### Calculated defect formation energy and maximum shift of a host atom of point defects in crystals that contain tin

The values below are calculated, not measured. They give the defect formation energy and maximum shift of a host atom of 13 point defects in crystals that contain tin, from SevenNet-l3i5 runs in SevenNet 0.13.0.

```
crystal     crystal structure                                                     defect  defect formation energy (eV)  max. shift of a host atom (Å)
Hf2TiSnO8                Immm  O vacancy (next to 1 Hf, 1 Sn and 1 Ti), cell of 23 atoms                          3.90                           0.79
SnO                         –                         O vacancy, sheet, cell of 35 atoms                          3.92                           0.40
Rb2Sn2O3                 R-3m                                O vacancy, cell of 27 atoms                          3.69                           0.21
Sn3Te2Se                P-3m1                          Te interstitial, cell of 25 atoms                          1.85                           0.82
Si3GeSn2N8               Imm2                           F interstitial, cell of 29 atoms                         -1.19                           0.14
SiGe2Sn                   R3m                           F interstitial, cell of 33 atoms                         -2.08                           0.12
Si4Ge5Sn                  R3m                 Ge vacancy (site 4 of 5), cell of 29 atoms                          2.20                           2.10
Si7Sn5                   P3m1                           F interstitial, cell of 37 atoms                         -2.47                           1.48
AgSnSe2                  R-3m                           B interstitial, cell of 29 atoms                          1.05                           1.12
SiGeSnN4               P2_1/m                        Ge-on-Si antisite, cell of 28 atoms                          2.15                           0.10
GeSnO4                   Cmmm        O vacancy (next to 1 Ge and 2 Sn), cell of 23 atoms                          3.86                           0.21
HfSnO4                 I4_1md                        Hf-on-Sn antisite, cell of 24 atoms                         -5.82                           0.02
BaSnP2O8                 C2/m                           O interstitial, cell of 37 atoms                          1.90                           1.04
```

The defect formation energy is highest for the O vacancy in SnO (3.92 eV) and lowest for the Hf-on-Sn antisite in HfSnO4 (-5.82 eV). Knowing the defect formation energy of a crystal here does not tell us much about its maximum shift of a host atom.